The table lists 6 point defects in crystals that contain boron with their change in volume per atom and gap between filled and empty levels, calculated with r2SCAN in the unnamed plane-wave code.

\begin{tabular}{lrrrr}
\hline
crystal & crystal structure & defect & change in volume (\%) & gap between filled and empty levels (eV) \\
\hline
BP & wurtzite & 4.17\% Sn & 3.871 & 0.000 \\
CaPdBN & P4/nmm & C-doped, cell of 32 atoms & 0.699 & 0.000 \\
Al3B2AsP4 & R3m & O-doped, cell of 40 atoms & 0.690 & 0.000 \\
GaBO3 & R-3c & Sn-doped, cell of 40 atoms & 4.211 & 0.303 \\
AlGaBAs3 & P3m1 & In-doped, cell of 54 atoms & 0.993 & 0.440 \\
BaGeB2O6 & R-3 & 25\% Al & 4.312 & 3.962 \\
\hline
\end{tabular}

A larger gap between filled and empty levels tends to go with a larger change in volume per atom in this table. The tendency does not hold for In-doped AlGaBAs3 and BP with 4.17% Sn. Although In-doped AlGaBAs3 has the larger gap between filled and empty levels, 0.440 eV compared with 0.000 eV, its change in volume per atom of 0.993 % is smaller than the 3.871 % of BP with 4.17% Sn.